What follows are calculated work function and mean nearest-neighbour distance for 9 films that contain zinc. I did the calculations in VASP at the PBE level.

```
crystal           crystal structure                     film  work function (eV)  mean nearest-neighbour distance (Å)
ZnAg2SnO4(010)                 C2/m                    4.8 Å                5.15                               2.0089
Mg3Zn2O5(100)                  C2/m                   13.1 Å                5.11                               2.0316
Zn2Ni3Ag(110)                     –  12 Å, Ag at the surface                4.66                               2.4931
ZnGa2Au3(001)                     –  10 Å, Zn at the surface                4.27                               2.6214
Zn3Ga2(10-10)                     –  12 Å, Ga at the surface                3.92                               2.6558
ScZn3(0001)                P6_3/mmc                    8.8 Å                3.97                               2.7298
ZnSnBi2(11-20)                  R3m                    7.0 Å                4.42                               2.8255
La3ZnAl2Ga3(100)                  –  13 Å, Zn at the surface                3.12                               2.8486
ZnIn2(101)                   I4/mcm                   10.9 Å                3.97                               2.8748
```

ZnAg2SnO4(010) comes out on top in work function at 5.15 eV, while La3ZnAl2Ga3(100) sits at the bottom with 3.12 eV. I see a general trend: a larger work function usually comes with a smaller mean nearest-neighbour distance. ZnSnBi2(11-20) and Zn3Ga2(10-10) don't fit the trend. Although ZnSnBi2(11-20) has the larger work function (4.42 eV versus 3.92 eV), its mean nearest-neighbour distance is larger: 2.8255 Å against 2.6558 Å. Split by whether they contain gallium, the crystals give mean work functions of 3.77 eV (those 3) and 4.55 eV (the rest).